# Maximum atomic spin moment, density and volume per atom across crystals of space group R-3m

For 9 crystals of space group R-3m, the maximum atomic spin moment, density and volume per atom given here were computed with PBEsol, using VASP 6.6.1.

```
crystal     max. spin moment of an atom (μB)  density (g/cm³)  volume per atom (Å³)
NiCu5O8                                  0.4            6.116                  9.78
Li3Ni3TeO8                               1.3            5.118                  9.79
CoNi6Pd                                  1.9            9.693                 11.08
Ga2Fe3Mo3                                2.0            9.493                 13.01
CrFeRh4Ge2                               3.0           10.291                 13.41
MnAuS2                                   2.0            7.984                 16.43
AmRbO2F2                                 4.3            6.484                 17.01
Fe2SbBr                                  2.4            6.466                 20.12
K3NaFeCl6                                3.5            2.190                 28.18
```

The volume per atom and the maximum atomic spin moment move largely in step, and a larger maximum atomic spin moment is found mostly among the crystals whose volume per atom is larger. Among the crystals that break the pattern are MnAuS2 and CrFeRh4Ge2, where a larger volume per atom for MnAuS2 (16.43 Å³ against 13.41 Å³) goes with a smaller maximum atomic spin moment (2.0 μB against 3.0 μB). Taking only the 3 crystals that contain nickel, the maximum atomic spin moment averages 1.2 μB, whereas the others average 2.9 μB.